For 13 crystals that contain iodine, the formation energy, band gap and volume per atom were calculated with r2SCAN+D3(BJ), using VASP 6.6.1. The results are given in the following table. Unlike the other columns, the mean atomic mass was not calculated but derived from the formula.

```json
[
  {"crystal": "BiI", "structure": "P6_3/mmc", "formation energy (eV/atom)": 0.370, "mean atomic mass (u)": 167.9, "band gap (eV)": 0.0, "volume per atom (Å³)": 46.1},
  {"crystal": "HgI", "structure": "zinc blende", "formation energy (eV/atom)": -0.074, "mean atomic mass (u)": 163.7, "band gap (eV)": 0.0, "volume per atom (Å³)": 46.0},
  {"crystal": "HgI", "structure": "I4/mmm", "formation energy (eV/atom)": -0.479, "mean atomic mass (u)": 163.7, "band gap (eV)": 1.8, "volume per atom (Å³)": 35.9},
  {"crystal": "PbI2", "structure": "P3m1", "formation energy (eV/atom)": -0.997, "mean atomic mass (u)": 153.7, "band gap (eV)": 2.7, "volume per atom (Å³)": 43.0},
  {"crystal": "W4As4I3Br", "structure": "Pm", "formation energy (eV/atom)": 0.100, "mean atomic mass (u)": 124.6, "band gap (eV)": 0.0, "volume per atom (Å³)": 22.7},
  {"crystal": "Cs2RbI3", "structure": "P-3m1", "formation energy (eV/atom)": -1.955, "mean atomic mass (u)": 122.0, "band gap (eV)": 4.4, "volume per atom (Å³)": 45.9},
  {"crystal": "La2GeI2", "structure": "R-3m", "formation energy (eV/atom)": -1.656, "mean atomic mass (u)": 120.8, "band gap (eV)": 0.6, "volume per atom (Å³)": 37.6},
  {"crystal": "PI5", "structure": "P4/nmm", "formation energy (eV/atom)": -0.183, "mean atomic mass (u)": 110.9, "band gap (eV)": 0.0, "volume per atom (Å³)": 40.0},
  {"crystal": "CuI", "structure": "P-3m1", "formation energy (eV/atom)": -0.353, "mean atomic mass (u)": 95.2, "band gap (eV)": 2.1, "volume per atom (Å³)": 26.1},
  {"crystal": "AlAuIN", "structure": "R3m", "formation energy (eV/atom)": -0.298, "mean atomic mass (u)": 91.2, "band gap (eV)": 0.0, "volume per atom (Å³)": 20.5},
  {"crystal": "NbI2O", "structure": "C2", "formation energy (eV/atom)": -1.655, "mean atomic mass (u)": 90.7, "band gap (eV)": 1.1, "volume per atom (Å³)": 27.2},
  {"crystal": "NbI2Cl2", "structure": "Immm", "formation energy (eV/atom)": -1.246, "mean atomic mass (u)": 83.5, "band gap (eV)": 1.2, "volume per atom (Å³)": 30.2},
  {"crystal": "Ti2P3I3", "structure": "Pm", "formation energy (eV/atom)": -0.591, "mean atomic mass (u)": 71.2, "band gap (eV)": 0.0, "volume per atom (Å³)": 26.0}
]
```

As a tendency, the crystals whose formation energy is higher show a smaller band gap. Compared with La2GeI2, CuI has a higher formation energy, -0.353 eV/atom against -1.656 eV/atom. Its band gap, however, is larger: 2.1 eV against 0.6 eV.